The maximum shift of a host atom and density of states near the Fermi level of point defects in crystals that contain silicon

What follows is a table of maximum shift of a host atom and density of states near the Fermi level for 14 point defects in crystals that contain silicon, all of it calculated with PBEsol in GPAW 26.7.0.

```
crystal     crystal structure                                                                       defect  max. shift of a host atom (Å)  DOS within 0.4 eV of the Fermi level (states/eV per atom)
Ta2NbSi6                 C222                                          Ta-on-Nb antisite, cell of 36 atoms                          0.006                                                      0.313
Ti2WSi6                  C222                                           Ti-on-W antisite, cell of 36 atoms                          0.029                                                      0.304
SiGeSn                   P3m1                                            Cu interstitial, cell of 25 atoms                          0.033                                                      0.142
Y2AlSi2                  Immm  Y-on-Al antisite, +1.5% biaxial strain in the (001) plane, cell of 35 atoms                          0.103                                                      0.452
RuSi                CsCl type                                                 Ru vacancy, cell of 31 atoms                          0.113                                                      0.215
Si3Ge2Sn                 P3m1                                          Si-on-Sn antisite, cell of 24 atoms                          0.194                                                      0.085
TaSi5Ge6                P-4m2                                            Ta interstitial, cell of 25 atoms                          0.195                                                      0.372
MoSi2C3                  P3m1                             C-on-Si antisite (site 1 of 4), cell of 48 atoms                          0.232                                                      0.310
Ti3NbSi2C2               Pmm2                                          Si-on-Nb antisite, cell of 32 atoms                          0.280                                                      0.568
Si2Ge5C                  P3m1                             C-on-Si antisite (site 1 of 2), cell of 32 atoms                          0.302                                                      0.132
Si2GeC                  P-4m2                                           C-on-Si antisite, cell of 32 atoms                          0.361                                                      0.219
Si8GeC3                  P3m1                                   Si vacancy (site 6 of 8), cell of 35 atoms                          0.411                                                      0.184
Si4Ge3C                  Amm2                             C-on-Si antisite (next to 2 C), cell of 32 atoms                          0.566                                                      0.249
SiGe2C                   P3m1                                            Si interstitial, cell of 37 atoms                          2.176                                                      0.218
```

Of all the crystals in the table, the Si-on-Nb antisite in Ti3NbSi2C2 has the highest density of states near the Fermi level, 0.568 states/eV per atom. The lowest density of states near the Fermi level, 0.085 states/eV per atom, belongs to the Si-on-Sn antisite in Si3Ge2Sn. There is no obvious pattern connecting the maximum shift of a host atom with the density of states near the Fermi level in this set. The 8 crystals that contain germanium average 0.200 states/eV per atom in density of states near the Fermi level. The remaining ones average 0.360 states/eV per atom.